This table collects calculated shear modulus, band gap, bulk modulus and transverse speed of sound for 6 crystals that contain sodium. The method throughout is LDA, and the program is Quantum ESPRESSO.

| crystal | structure | shear modulus (GPa) | band gap (eV) | bulk modulus (GPa) | transverse speed of sound (km/s) |
|---|---|---|---|---|---|
| NaMoO3 | cubic perovskite | 107 | 0.00 | 223 | 4.674 |
| NaMoSe3 | cubic perovskite | 23 | 0.00 | 78 | 2.166 |
| NaAgCl2 | P4/mmm | 15 | 1.01 | 51 | 1.869 |
| Na2Se | antifluorite | 17 | 2.02 | 29 | 2.427 |
| Na2Te | antifluorite | 12 | 2.05 | 23 | 1.959 |
| Na2O | antifluorite | 36 | 2.16 | 58 | 3.744 |

Of the crystals listed, NaMoO3 has the highest transverse speed of sound, at 4.674 km/s, and NaAgCl2 has the lowest transverse speed of sound, at 1.869 km/s. As a rule, crystals with a higher shear modulus also have a higher transverse speed of sound, though the tendency is not strict. Compare NaMoSe3 with Na2Se: the shear modulus of NaMoSe3 is higher (23 GPa against 17 GPa), while its transverse speed of sound is lower (2.166 km/s against 2.427 km/s). This runs against the tendency.